Listed are 7 crystals that contain lead with their density of states near the Fermi level and volume per atom, as calculated with revPBE in GPAW 26.7.0.

<table>
<tr><th>crystal</th><th>DOS within 0.2 eV of the Fermi level (states/eV per atom)</th><th>volume per atom (Å³)</th></tr>
<tr><td>GePb (zinc blende)</td><td>0.20</td><td>34.068</td></tr>
<tr><td>YGe2Pb2 (P-3m1)</td><td>0.37</td><td>29.823</td></tr>
<tr><td>GePb2C (R3m)</td><td>0.28</td><td>26.582</td></tr>
<tr><td>Si3Pb (P-4m2)</td><td>0.05</td><td>25.331</td></tr>
<tr><td>Y3PbC (Pm-3m)</td><td>0.48</td><td>24.118</td></tr>
<tr><td>GePb3C2 (I-4m2)</td><td>0.25</td><td>24.059</td></tr>
<tr><td>Si2Ge2PbC (P3m1)</td><td>0.07</td><td>21.451</td></tr>
</table>

Si3Pb has the lowest density of states near the Fermi level (0.05 states/eV per atom), and Y3PbC the highest (0.48 states/eV per atom). The density of states near the Fermi level of these crystals shows no clear dependence on their volume per atom. The volume per atom of Y3PbC (24.118 Å³) is close to that of GePb3C2 (24.059 Å³), while the density of states near the Fermi level is 0.48 states/eV per atom and 0.25 states/eV per atom respectively.

Densities from revPBE are usually slightly too low, because the volumes it gives are slightly larger than measured.